Calculated minimum optical phonon frequency and minimum direct gap for crystals that contain selenium

The table below lists 13 crystals that contain selenium with their minimum optical phonon frequency and minimum direct gap. All of these values come from optB88-vdW calculations run in CP2K 2026.2.

| crystal | structure | min. optical phonon at Γ (cm⁻¹) | minimum direct gap (eV) |
|---|---|---|---|
| GaInSe2 | P6_3mc | −31 | 0.2 |
| Hf4TeSe7 | Cm | 58 | 0.3 |
| As2Te2Se | R-3m | 51 | 0.5 |
| ZnCdSe2 | R3m | 50 | 0.5 |
| ZnCdTeSe | R3m | 51 | 0.5 |
| ZnBiAsSe | R3m | 31 | 0.6 |
| SnSeS | P-3m1 | 28 | 0.7 |
| HfSeS | C2/m | 55 | 0.7 |
| W2TeSe3 | P3m1 | 22 | 1.0 |
| HfSnSe4 | P-3m1 | 19 | 1.0 |
| MoTeSe | P6_3mc | 20 | 1.1 |
| Zr3SeS5 | R3 | 63 | 1.2 |
| Hf3SeS5 | R3 | 46 | 1.6 |

The minimum optical phonon frequency is highest for Zr3SeS5 (63 cm⁻¹) and lowest for GaInSe2 (−31 cm⁻¹). In this table there is no clear connection between the minimum direct gap and the minimum optical phonon frequency. When you read these phonon frequencies, treat any negative value as an imaginary frequency. That is the sign that this form of the structure isn't stable.